Computed minimum direct gaps of crystals of three elements

The values of minimum direct gaps in the table come from BEEF-vdW calculations in VASP 6.6.1 on 8 crystals of three elements. A relaxation with HSE06 precedes these calculations and fixes the structures. The mean atomic mass does not come from the calculations but follows from the formula.

| crystal | structure | minimum direct gap (eV) | mean atomic mass (u) |
|---|---|---|---|
| BaMgF4 | Cmc2_1 | 7.4 | 39.60 |
| VTlF8 | Amm2 | 2.3 | 40.73 |
| KZnP | P6_3/mmc | 1.0 | 45.15 |
| SrZnO2 | Pnma | 2.4 | 46.25 |
| Ba3MoO6 | C2/m | 2.5 | 60.39 |
| Sr3SiO | Pnma | 0.4 | 61.39 |
| In4AsP3 | R3m | 0.3 | 78.39 |
| Pb2TeSe | C2/m | 0.7 | 155.24 |

Where the mean atomic mass is higher, the minimum direct gap is usually smaller. An exception is Ba3MoO6, whose mean atomic mass of 60.39 u is higher than that of VTlF8 (40.73 u), while its minimum direct gap, 2.5 eV, is larger than that of VTlF8, 2.3 eV. At 7.4 eV, the minimum direct gap of BaMgF4 exceeds that of every other crystal here, and at 0.3 eV, the minimum direct gap of In4AsP3 falls below all the rest.